Table of calculated refractive index, birefringence, mean nearest-neighbour distance and maximum zone-centre phonon frequency without LO shift for crystals of space group I4_1/amd that contain oxygen

All values of refractive index, birefringence, mean nearest-neighbour distance and maximum zone-centre phonon frequency without LO shift in the table refer to 7 crystals of space group I4_1/amd that contain oxygen and were computed with Quantum ESPRESSO at the PBE level.

| crystal | long-wavelength refractive index | birefringence, extraordinary less ordinary index | mean nearest-neighbour distance (Å) | max. phonon at Γ, no LO shift (cm⁻¹) |
|---|---|---|---|---|
| TiO2 | 2.580 | -0.1034 | 1.9469 | 600.18 |
| ZrSnO4 | 2.251 | 0.1950 | 1.9895 | 800.27 |
| YAsO4 | 1.899 | 0.1480 | 1.8282 | 834.33 |
| BiVO4 | 2.365 | 0.3512 | 1.8408 | 843.34 |
| SiO2 | 1.795 | 0.0167 | 1.7711 | 894.78 |
| CaCrO4 | 1.882 | 0.1160 | 1.7835 | 911.29 |
| ZrSiO4 | 2.040 | 0.0586 | 1.7248 | 969.60 |

- Among the crystals in the table, ZrSnO4 has the largest mean nearest-neighbour distance (1.9895 Å), whereas ZrSiO4 has the smallest (1.7248 Å).
- Across the table, the mean nearest-neighbour distance generally runs opposite to the maximum zone-centre phonon frequency without LO shift: where the maximum zone-centre phonon frequency without LO shift is higher, the mean nearest-neighbour distance is usually smaller.
- Not all pairs follow the trend. For ZrSnO4, the maximum zone-centre phonon frequency without LO shift is higher than for TiO2 (800.27 cm⁻¹ against 600.18 cm⁻¹), while the mean nearest-neighbour distance of ZrSnO4 (1.9895 Å) is larger than that of TiO2 (1.9469 Å).